The following entries cover 13 point defects in crystals that contain iron. Their distance to the site's neighbours, change in volume per atom and maximum atomic spin moment are calculated values, obtained with LDA in VASP 6.6.1.

| crystal | crystal structure | defect | mean distance to neighbours (Å) | change in volume (%) | max. spin moment of an atom (μB) |
|---|---|---|---|---|---|
| TiFeCoRe | P4mm | 25% Hf | 2.79 | 2.07 | 0.30 |
| FePt3 | P4/mmm | Co-doped, cell of 32 atoms | 2.70 | -0.24 | 3.03 |
| Fe11Si5 | Pm-3m | 20% Sb | 2.49 | 5.19 | 2.49 |
| Fe3Co | R-3m | 20% Zn | 2.43 | 0.59 | 2.17 |
| Fe7Co | Im-3m | Cu-doped, cell of 32 atoms | 2.41 | 0.20 | 2.19 |
| Fe3Si | Fm-3m | As-doped, cell of 32 atoms | 2.38 | 0.78 | 2.31 |
| Fe2CoNiB4 | Pm | 25% Al | 2.34 | 16.04 | 0.61 |
| Fe5SiB2 | I4/mcm | 5% Mn | 2.16 | -0.01 | 1.60 |
| FeCoC2O6 | R-3 | Cr-doped, cell of 40 atoms | 1.98 | -0.16 | 3.55 |
| Li3FeF6 | P-31m | 16.7% O | 1.97 | -1.73 | 3.00 |
| GeFe2O4 | spinel | Al-doped, cell of 28 atoms | 1.77 | -0.76 | 3.60 |
| Fe2SiO4 | spinel | B-doped, cell of 28 atoms | 1.49 | -3.48 | 3.57 |
| FeH2SO5 | C2/c | F-doped, cell of 36 atoms | 1.26 | -4.12 | 3.41 |

A larger distance to the site's neighbours generally goes with a larger change in volume per atom in this table, with some exceptions. Compared with Fe2CoNiB4 with 25% Al, Co-doped FePt3 has the larger distance to the site's neighbours (2.70 Å against 2.34 Å) and yet the smaller change in volume per atom (-0.24 % against 16.04 %). Although the distance to the site's neighbours of As-doped Fe3Si (2.38 Å) is close to that of Fe2CoNiB4 with 25% Al (2.34 Å), the change in volume per atom is 0.78 % for the one and 16.04 % for the other.